Crystals that contain vanadium: density of states near the Fermi level and net spin moment per atom

Here we compare 9 crystals that contain vanadium. We calculate their density of states near the Fermi level and net spin moment per atom with PBEsol, using Quantum ESPRESSO. The calculations start from crystal structures that PBE has already relaxed. The formula gives the mean atomic mass directly, independent of the calculations.

<table>
<tr><th>crystal</th><th>structure</th><th>DOS within 0.2 eV of the Fermi level (states/eV per atom)</th><th>net moment per atom (μB)</th><th>mean atomic mass (u)</th></tr>
<tr><td>V3Ga</td><td>Pm-3n</td><td>1.915</td><td>0.000</td><td>56</td></tr>
<tr><td>HfVO4</td><td>Cmmm</td><td>0.594</td><td>0.167</td><td>49</td></tr>
<tr><td>Sc3V3Tl2C2</td><td>P-4m2</td><td>0.590</td><td>0.283</td><td>72</td></tr>
<tr><td>VNiSi</td><td>half-Heusler</td><td>1.345</td><td>0.305</td><td>46</td></tr>
<tr><td>VO2</td><td>rutile</td><td>0.521</td><td>0.330</td><td>28</td></tr>
<tr><td>VO2</td><td>P4_2/mnm</td><td>0.517</td><td>0.333</td><td>28</td></tr>
<tr><td>La3V3Tl2C2</td><td>P-4m2</td><td>0.825</td><td>0.555</td><td>100</td></tr>
<tr><td>Li2VS2</td><td>P-4m2</td><td>0.445</td><td>0.595</td><td>26</td></tr>
<tr><td>Li2VSe2</td><td>P-4m2</td><td>0.463</td><td>0.600</td><td>45</td></tr>
</table>

On the whole, the crystals with the higher density of states near the Fermi level have the smaller net spin moment per atom. Compare VNiSi and HfVO4. The density of states near the Fermi level of VNiSi is higher, 1.345 states/eV per atom against 0.594 states/eV per atom, but its net spin moment per atom is larger: 0.305 μB against 0.167 μB. We find the largest net spin moment per atom for Li2VSe2, at 0.600 μB, and the smallest net spin moment per atom for V3Ga, at 0.000 μB.